Point defects in crystals that contain boron and their defect formation energy and maximum atomic spin moment

The defect formation energy and maximum atomic spin moment in this table came from PBEsol calculations run in Quantum ESPRESSO 7.5, one for each of the 13 point defects in crystals that contain boron.

| crystal | crystal structure | defect | defect formation energy (eV) | max. spin moment of an atom (μB) |
|---|---|---|---|---|
| Fe2B | I4/mcm | Fe vacancy, cell of 23 atoms | 1.76 | 2.05 |
| MnB2 | P6/mmm | Mn-on-B antisite, cell of 24 atoms | 2.85 | 1.77 |
| MnCrB2 | Amm2 | Mn-on-Cr antisite, cell of 24 atoms | 0.08 | 1.51 |
| GaPbBO4 | Pnma | B vacancy, cell of 27 atoms | 10.44 | 0.67 |
| BaAlBO3F2 | P-62c | Al vacancy, cell of 47 atoms | 12.51 | 0.43 |
| Al3BN4 | P-42m | Al vacancy (site 2 of 2), +2.4% biaxial strain in the (001) plane, cell of 31 atoms | 7.63 | 0.36 |
| BC2N | P222_1 | N interstitial, −0.8% biaxial strain in the (010) plane, cell of 65 atoms | 7.58 | 0.24 |
| LiBO2 | P2_1/c | Li vacancy, cell of 31 atoms | 5.43 | 0.18 |
| LiSiBO4 | I-4 | B-on-Si antisite, cell of 35 atoms | 4.16 | 0.13 |
| CsBe2BO3F2 | R32 | Cs interstitial, cell of 37 atoms | 2.57 | 0.11 |
| TaMnB4 | R3m | Mn vacancy, +1% biaxial strain in the (0001) plane, cell of 23 atoms | 2.90 | 0.11 |
| AlInBN3 | Cm | N vacancy (site 5 of 6), cell of 35 atoms | 3.85 | 0.04 |
| Ni20Sn3B6 | Fm-3m | Ni vacancy (3-fold site), cell of 28 atoms | 1.56 | 0.00 |

The Al vacancy in BaAlBO3F2 stood out with the highest defect formation energy of the set, 12.51 eV, and the Mn-on-Cr antisite in MnCrB2 with the lowest defect formation energy, 0.08 eV. Here defect formation energy did not follow maximum atomic spin moment in either direction in any clear way. When we split the table, the 3 crystals that contain aluminium averaged a defect formation energy of 8.00 eV and the rest one of 3.93 eV.

The defects were neutral, and their energies were for atoms exchanged with the pure elements.